We calculated the minimum direct gap, density and volume per atom of 11 crystals that contain oxygen. The method was vdW-DF2, and the program was SIESTA 5.4.2. The results fill the table below.

```
crystal    structure  minimum direct gap (eV)  density (g/cm³)  volume per atom (Å³)
ZnSiO3          C2/m                     2.60             4.54                10.345
NiO2           P-3m1                     0.85             4.72                10.627
NiO2           Fd-3m                     1.09             4.48                11.199
Hf3TiO8         C2/m                     2.23             7.74                12.720
Zn2As2O7        C2/m                     1.46             4.52                13.113
Ta2Zn2O7        C2/m                     3.46             6.36                14.352
Hf8O13           R-3                     0.80             8.65                14.948
La2LuScO6       P3m1                     3.49             6.39                15.421
VAsO5            P-1                     1.31             3.10                15.752
NaIO2F2         Cmcm                     3.20             3.76                16.198
Ta2O5         I4/mmm                     1.61             5.32                19.710
```

The volume per atom ranges from 10.345 Å³ for ZnSiO3 up to 19.710 Å³ for Ta2O5. The volume per atom and the minimum direct gap vary here without a clear connection.